## Computed defect formation energy and maximum shift of a host atom in point defects in crystals that contain oxygen

For 14 point defects in crystals that contain oxygen, the defect formation energy and maximum shift of a host atom were calculated with MACE-MPA-0 in MACE, and the results are collected in the table.

```
crystal        crystal structure                                               defect  defect formation energy (eV)  max. shift of a host atom (Å)
KLiTi4O8                   F-43m                     O interstitial, cell of 29 atoms                         −3.80                          1.336
AgO                     P4_2/mmc                     C interstitial, cell of 33 atoms                          0.08                          1.311
KLiTa2O6                    Pmm2                     H interstitial, cell of 31 atoms                          0.12                          0.273
NaCuO                     I4/mmm                         Cu vacancy, cell of 35 atoms                          0.69                          0.231
YGa2BiO6                      R3                     O interstitial, cell of 31 atoms                          1.03                          0.989
MgZn3O4                     P3m1                     O interstitial, cell of 33 atoms                          1.36                          0.795
Sr2ZrSnO6                   I4/m                  Zr-on-Sr antisite, cell of 30 atoms                          2.92                          0.402
MgZn7O8                     Amm2           Zn vacancy (site 2 of 4), cell of 31 atoms                          4.56                          0.165
Ba2TaBiO6                   Pmm2                         Ba vacancy, cell of 29 atoms                          5.07                          0.594
HfTiO4                     I-4m2  O vacancy (next to 1 Hf and 2 Ti), cell of 29 atoms                          5.08                          0.326
Ba4Zr3SnO12               P4/mmm            O vacancy (site 2 of 5), cell of 39 atoms                          5.31                          0.234
Be5SO4                       R3m            O vacancy (site 3 of 4), cell of 39 atoms                          8.08                          0.231
Zr2HfTiSi4O16                 C2           Si vacancy (site 1 of 3), cell of 23 atoms                         12.63                          0.260
BaZrO3          cubic perovskite                         Zr vacancy, cell of 39 atoms                         15.73                          0.124
```

On the whole, the crystals whose defect formation energy is higher are those whose maximum shift of a host atom is smaller. The trend does not hold everywhere. Compared with the Cu vacancy in NaCuO, the Ba vacancy in Ba2TaBiO6 has a higher defect formation energy (5.07 eV against 0.69 eV), but its maximum shift of a host atom is larger (0.594 Å against 0.231 Å). The Si vacancy in Zr2HfTiSi4O16 and the Zn vacancy in MgZn7O8 also go against the trend. The Si vacancy in Zr2HfTiSi4O16 has the higher defect formation energy of the two, 12.63 eV against 4.56 eV, and still its maximum shift of a host atom is larger, with 0.260 Å for the Si vacancy in Zr2HfTiSi4O16 and 0.165 Å for the Zn vacancy in MgZn7O8.

All defects considered are neutral. Their energies refer to atoms exchanged with the pure elements.